The following values of density, volume per atom and lattice parameter b for 6 crystals of space group Fmm2 that contain carbon are calculated, not measured. The calculations used PBE as implemented in GPAW 26.7.0.

| crystal | density (g/cm³) | volume per atom (Å³) | b (Å) |
|---|---|---|---|
| Si3CO8 | 1.95 | 15.929 | 12.5240 |
| Si3C | 2.54 | 15.732 | 8.8947 |
| Hf2Si2Ge3C | 7.05 | 18.939 | 8.4326 |
| Si2Ge3Pb2C | 6.19 | 23.473 | 8.2656 |
| Nb2Si2Ge3C | 5.52 | 17.750 | 8.0876 |
| Si2Ge3Sn2C | 4.98 | 21.820 | 7.9866 |

There is a broad tendency for the volume per atom to fall as the lattice parameter b rises, with some exceptions. Compare Si3CO8 and Si3C: the lattice parameter b is larger for Si3CO8 (12.5240 Å as opposed to 8.8947 Å), yet the volume per atom of Si3CO8 is larger, at 15.929 Å³ against 15.732 Å³. A similar lattice parameter b does not guarantee a similar volume per atom: Nb2Si2Ge3C and Si2Ge3Sn2C have a lattice parameter b of 8.0876 Å and 7.9866 Å, but a volume per atom of 17.750 Å³ and 21.820 Å³. The largest lattice parameter b here belongs to Si3CO8 (12.5240 Å), and the smallest to Si2Ge3Sn2C (7.9866 Å).